In the table below, 16 crystals that contain nickel are listed together with their mean nearest-neighbour distance and formation energy, which were calculated with PBEsol using Quantum ESPRESSO 7.5.

\begin{tabular}{lrr}
\hline
crystal & mean nearest-neighbour distance (Å) & formation energy (eV/atom) \\
\hline
NiCu3Pt (P3m1) & 2.3926 & 0.18 \\
MnNiAgGe (F-43m) & 2.6206 & 0.12 \\
Ta3Ni (Cu3Au type) & 2.8266 & 0.09 \\
Mn2NiCu (R3m) & 2.4027 & 0.05 \\
BaNiCu2 (R3m) & 2.5396 & 0.00 \\
KIn9CoNi (P-6m2) & 2.7694 & -0.12 \\
Al3Ni (Cu3Au type) & 2.6931 & -0.20 \\
MgMn2Ni4Si (R-3m) & 2.3985 & -0.23 \\
FeCoNi2B2 (Fmm2) & 2.1057 & -0.31 \\
NiPd2RuGe2 (P-4m2) & 2.4263 & -0.33 \\
TiNiIr2Si4 (Pm) & 2.3339 & -0.46 \\
CaNi2Si (P6\_3/mmc) & 2.4409 & -0.55 \\
MnFeNi2P2 (Pmn2\_1) & 2.1917 & -0.59 \\
Co2NiS4 (spinel) & 2.1588 & -0.59 \\
In2NiO4 (I4/mmm) & 1.9620 & -1.01 \\
NiMoPb2O6 (Fm-3m) & 2.0993 & -1.41 \\
\hline
\end{tabular}

For most entries, a higher formation energy is accompanied by a larger mean nearest-neighbour distance. This does not hold for NiCu3Pt and Al3Ni. The formation energy of NiCu3Pt is higher (0.18 eV/atom against −0.20 eV/atom), but its mean nearest-neighbour distance is smaller (2.3926 Å against 2.6931 Å). The lowest formation energy is obtained for NiMoPb2O6, with −1.41 eV/atom, and the highest for NiCu3Pt, with 0.18 eV/atom. Averaged over the 3 crystals that contain copper, the formation energy is 0.08 eV/atom, and averaged over the others, −0.43 eV/atom.

Some of the crystals considered here exist only on paper, and calculations of this kind give no indication of whether all of them can be made.